### Calculated elastic constant C12, lattice parameter a and elastic constant C11, crystals of space group Pn-3m

Calculated values of elastic constant C12, lattice parameter a and elastic constant C11 for 7 crystals of space group Pn-3m are given below. All runs used LDA in VASP.

```
crystal,C12 (GPa),a (Å),C11 (GPa)
Na2O,36.76,4.91,30.0
Ag2Se,51.99,5.52,50.3
Ag2S,63.13,5.26,61.4
Cu2Se,67.10,5.09,69.7
Cu2S,82.80,4.83,82.7
Ag2O,103.23,4.64,104.1
Cu2O,141.52,4.18,156.3
```

Of the crystals in the table, Cu2O had the highest elastic constant C11 (156.3 GPa) and Na2O the lowest elastic constant C11 (30.0 GPa). No crystal broke the order: sorting by elastic constant C11 and sorting by elastic constant C12 gave identical sequences.